The formation energy, maximum zone-centre phonon frequency without LO shift and minimum optical phonon frequency of crystals that contain tin from calculation

This table covers 11 crystals that contain tin. For each of them it gives the formation energy, maximum zone-centre phonon frequency without LO shift and minimum optical phonon frequency. The values come from PBEsol calculations run in the unnamed plane-wave code.

| crystal | formation energy (eV/atom) | max. phonon at Γ, no LO shift (cm⁻¹) | min. optical phonon at Γ (cm⁻¹) |
|---|---|---|---|
| In7Au4Sn (P-43m) | -0.2444 | 149 | 53 |
| NiPdSn (I4/mmm) | -0.3050 | 225 | 78 |
| Fe2RuSn (F-43m) | 0.0519 | 233 | 180 |
| Ni3Sn4 (C2/m) | -0.2906 | 247 | 96 |
| Ge4Sn (I-4m2) | 0.0362 | 267 | 44 |
| CaLiSn (P-6m2) | -0.6041 | 352 | 66 |
| Si2Ge2SnC (I-4m2) | 0.4039 | 513 | 41 |
| ZnIn2SnO6 (R3) | -1.6015 | 609 | 110 |
| HfZn2SnO6 (R3) | -2.0728 | 644 | 112 |
| Ge2SnC3 (Imm2) | 0.5278 | 732 | 150 |
| Sr2TiSnO6 (Fm-3m) | -2.7683 | 824 | -140 |

The minimum optical phonon frequency and the formation energy show no clear relation in this table. The minimum optical phonon frequency ranges from -140 cm⁻¹ for Sr2TiSnO6 to 180 cm⁻¹ for Fe2RuSn.

The phonon table lists imaginary frequencies as negative numbers. Each such entry shows that the structure is not stable in this form.